Each row is one of 11 point defects in crystals that contain gallium, and the columns give the change in volume per atom, distance to the site's neighbours and maximum gap near the Fermi level. The numbers are calculated, using PBEsol as implemented in VASP 6.6.1.

| crystal | crystal structure | defect | change in volume (%) | mean distance to neighbours (Å) | max. gap near the Fermi level (eV) |
|---|---|---|---|---|---|
| GaBPN | Pmn2_1 | Hg-doped, cell of 32 atoms | 5.10 | 2.2097 | 0.439 |
| Al3Ga2InP6 | Pm | Zn-doped, cell of 24 atoms | -0.31 | 2.3634 | 1.291 |
| NaGaH4 | Cmcm | Li-doped, cell of 36 atoms | -3.45 | 2.2930 | 4.410 |
| AgGaS2 | I-42d | Ge-doped, cell of 32 atoms | 0.90 | 2.4853 | 0.220 |
| GaInP2 | R3m | Pb-doped, cell of 28 atoms | 1.69 | 2.6422 | 0.490 |
| GaP | I-4m2 | Zn-doped, +2.4% biaxial strain in the (001) plane, cell of 32 atoms | -0.32 | 2.3575 | 1.036 |
| Al3Ga2N5 | R-3m | 16.7% Si | 0.10 | 1.9668 | 2.176 |
| GaN | wurtzite | C-doped, cell of 36 atoms | 0.60 | 1.9515 | 1.769 |
| Ga2AsP | R3m | Sb-doped, cell of 28 atoms | 1.83 | 2.5712 | 0.716 |
| Ga2O3 | C2/m | 5.56% N | 0.74 | 1.9324 | 1.108 |
| Al2GaN3 | P6_3mc | 12.5% Si | -0.05 | 1.7766 | 2.887 |

- In general, a larger change in volume per atom comes with a smaller maximum gap near the Fermi level in this table, with some exceptions.
- Al3Ga2N5 with 16.7% Si and Zn-doped GaP go against the trend. Al3Ga2N5 with 16.7% Si has the larger change in volume per atom of the two (0.10 % versus -0.32 %), but its maximum gap near the Fermi level of 2.176 eV is larger than the 1.036 eV we get for Zn-doped GaP.
- The maximum gap near the Fermi level spans from 0.220 eV for Ge-doped AgGaS2 up to 4.410 eV for Li-doped NaGaH4.